**Crystals of space group P-6: band gap and mean nearest-neighbour distance**

CP2K calculations with PBE provided the band gap and mean nearest-neighbour distance of the 6 crystals of space group P-6 in the table. Band gaps calculated with PBE are usually smaller than measured values. Whether each of these crystals can be prepared is not determined by such calculations. Some are known only as theoretical structures.

```
crystal,band gap (eV),mean nearest-neighbour distance (Å)
BaHgPbSe3,0.9,2.95
SrHgPbSe3,0.6,2.93
CaHgPbSe3,0.2,2.90
MgHgPbSe3,0.0,2.85
Ta2NbP3,0.0,2.44
TaVN2,0.0,2.04
```

In general, the mean nearest-neighbour distance is larger where the band gap is larger. The band gap increases at every step of the series MgHgPbSe3 0.0 eV, CaHgPbSe3 0.2 eV, SrHgPbSe3 0.6 eV, BaHgPbSe3 0.9 eV, where a single element moves down its group.